Maximum shift of a host atom and defect formation energy across oxygen interstitials

The following table covers 14 oxygen interstitials and gives their maximum shift of a host atom and defect formation energy as calculated with SevenNet-0 in SevenNet.

| crystal | crystal structure | defect | max. shift of a host atom (Å) | defect formation energy (eV) |
|---|---|---|---|---|
| Mg14SiSb | P-6m2 | O interstitial, cell of 33 atoms | 0.123 | -4.4 |
| NbC | NiAs type | O interstitial, cell of 37 atoms | 0.384 | 0.2 |
| Sb | R-3m | O interstitial, cell of 33 atoms | 0.637 | -0.6 |
| TiN | Immm | O interstitial, +1% biaxial strain in the (110) plane, cell of 33 atoms | 0.311 | 1.2 |
| Sr2ZrHfO6 | C2/m | O interstitial, cell of 31 atoms | 0.864 | 1.0 |
| KLiTa2O6 | R3 | O interstitial, cell of 31 atoms | 1.024 | 1.1 |
| AlGa2N3 | Imm2 | O interstitial, cell of 31 atoms | 0.519 | 1.5 |
| LaAs | rock salt | O interstitial, cell of 33 atoms | 0.263 | -2.5 |
| Al | fcc | O interstitial, cell of 28 atoms | 0.133 | -3.5 |
| In2CdO4 | Imma | O interstitial, cell of 29 atoms | 0.716 | 1.6 |
| Al2Ga3InN6 | P3m1 | O interstitial, cell of 37 atoms | 0.568 | 0.6 |
| GaAl3As4 | Pm | O interstitial, cell of 33 atoms | 0.298 | -1.2 |
| Mg2Ga3InO8 | R-3m | O interstitial, cell of 29 atoms | 0.829 | 1.9 |
| YScSi2O7 | C2 | O interstitial, cell of 34 atoms | 0.852 | 1.8 |

In general, where the defect formation energy is higher, the maximum shift of a host atom is larger too. Compare the O interstitial in TiN and the O interstitial in Sb. The defect formation energy of the O interstitial in TiN is higher, 1.2 eV against -0.6 eV, yet its maximum shift of a host atom of 0.311 Å is smaller than the 0.637 Å of the O interstitial in Sb.

Splitting the table, the 5 crystals that contain oxygen give a mean maximum shift of a host atom of 0.857 Å, the remaining ones 0.360 Å. The O interstitial in KLiTa2O6 tops the table in maximum shift of a host atom with 1.024 Å. The O interstitial in Mg14SiSb sits at the bottom with 0.123 Å. We treat the defects as neutral and take their energies for atoms exchanged with the pure elements.